Table of mean nearest-neighbour distance and band gap for films with (0001) faces that contain oxygen

The table lists the mean nearest-neighbour distance and band gap of 9 films with (0001) faces that contain oxygen. All values were calculated with PBEsol in VASP 6.6.1.

\begin{tabular}{lrrrr}
\hline
crystal & crystal structure & film & mean nearest-neighbour distance (Å) & band gap (eV) \\
\hline
SiO2(0001) & P3\_221 & 9.1 Å & 1.595 & 3.7 \\
In2O3(0001) & R-3c & 9.7 Å & 2.083 & 1.4 \\
V2O3(0001) & R-3c & 9.5 Å & 1.878 & 0.0 \\
Ga3NO3(0001) & P6\_3/m & 6.2 Å & 1.800 & 1.7 \\
Al8In2O15(0001) & – & 11 Å, In at the surface & 1.844 & 2.1 \\
Al5GaO9(0001) & – & 13 Å, Ga at the surface & 1.833 & 4.0 \\
Al3GaO6(0001) & – & 9 Å, Ga at the surface & 1.820 & 3.9 \\
Al5InO9(0001) & – & 13 Å, In at the surface & 1.845 & 2.0 \\
Ce2O3(0001) & – & 12 Å, O at the surface & 2.356 & 0.0 \\
\hline
\end{tabular}

Crystals with a larger band gap mostly have a smaller mean nearest-neighbour distance. The tendency has exceptions. Al8In2O15(0001) has a larger band gap than Ga3NO3(0001), at 2.1 eV against 1.7 eV. Yet its mean nearest-neighbour distance is larger, at 1.844 Å against 1.800 Å. Likewise, Al5GaO9(0001) has a larger band gap than SiO2(0001), at 4.0 eV compared with 3.7 eV. Its mean nearest-neighbour distance of 1.833 Å is nevertheless larger than the 1.595 Å of SiO2(0001). Split the table into the 3 crystals that contain gallium and the rest. The mean band gap is 3.2 eV for the first group and 1.5 eV for the second.